## Computed maximum gap near the Fermi level and change in volume per atom of point defects in crystals that contain titanium

Below are the maximum gap near the Fermi level and change in volume per atom of 8 point defects in crystals that contain titanium, all calculated with r2SCAN using VASP.

```
crystal    crystal structure                      defect  max. gap near the Fermi level (eV)  change in volume (%)
TiSi2GeO8               Immm   N-doped, cell of 36 atoms                                1.75                  0.70
NaLaTi2O6              I-42m                      25% Nb                                2.69                  2.47
TiSiC2                  P3m1  Sb-doped, cell of 32 atoms                                1.12                  2.66
BaTiO3                  P4mm  Lu-doped, cell of 40 atoms                                2.50                 -1.59
HfTiO4                I4_1md  Nb-doped, cell of 36 atoms                                2.72                  1.17
SrCaTi2O6              I-42m  Ba-doped, cell of 40 atoms                                2.56                  1.05
TiSiN2O                 P2_1                      25% Sc                                2.87                  2.60
Zr3TiO8                I-42m  Nb-doped, cell of 48 atoms                                2.75                 -0.54
```

In this table, the maximum gap near the Fermi level and the change in volume per atom show no clear relation. For Nb-doped HfTiO4 the change in volume per atom is 1.17 % and for Nb-doped Zr3TiO8 it is -0.54 %, a clear difference, even though their maximum gap near the Fermi level values, 2.72 eV and 2.75 eV, are nearly the same.